**Mean nearest-neighbour distance and shear modulus: calculated values for crystals that contain germanium**

The table lists the mean nearest-neighbour distance and shear modulus of 18 crystals that contain germanium, calculated with GFN1-xTB in tblite. Unlike the calculated properties, the mean atomic mass requires nothing beyond the formula.

```
crystal,structure,mean nearest-neighbour distance (Å),shear modulus (GPa),mean atomic mass (u)
Si5GeN8,R-3m,1.8522,174.4,23.2
GeSiC2,P3m1,1.9591,120.3,31.2
Ge4C,I-4m2,2.2998,43.9,60.5
TaSi5Ge6,C2,2.4477,23.4,63.1
Si4GeSn3,Pm,2.4556,21.3,67.6
Si2GeSn,Pmm2,2.4641,28.9,61.9
Si2Ge3Sn,C222,2.4797,31.9,65.5
Si3Ge5Sn4,Cm,2.4821,25.6,76.9
SiGe4Sn,P3m1,2.4886,28.3,72.9
Si2Ge3Sn3,Cm,2.4905,25.4,78.8
SiGe9Sn2,Cm,2.4936,30.5,76.6
SiGe2Sn,P-4m2,2.4969,27.3,73.0
Ge7Sn,Cm,2.4976,29.1,78.4
Ge13Sn,Cm,2.5006,32.0,75.9
Si2Ge4SnPb,P3m1,2.5115,15.2,84.1
SiGe2Sn3,Imm2,2.5893,20.4,88.2
Ge5Sn4Pb,R3m,2.5959,18.9,104.5
SiGe2Sn3,P3m1,2.6236,22.2,88.2
```

As a rule, a higher mean atomic mass goes with a lower shear modulus, though not in every case. Compare SiGe9Sn2 (mean atomic mass 76.6 u, shear modulus 30.5 GPa) with TaSi5Ge6 (mean atomic mass 63.1 u, shear modulus 23.4 GPa). The mean atomic mass is higher for SiGe9Sn2, but the shear modulus is higher, contrary to the tendency.

Another exception is Ge7Sn. Its mean atomic mass of 78.4 u is higher than the 67.6 u of Si4GeSn3, yet its shear modulus, 29.1 GPa, is higher than that of Si4GeSn3 (21.3 GPa). Of the crystals in the table, 14 contain tin. Their mean shear modulus is 25.5 GPa, against 90.5 GPa for the remaining crystals.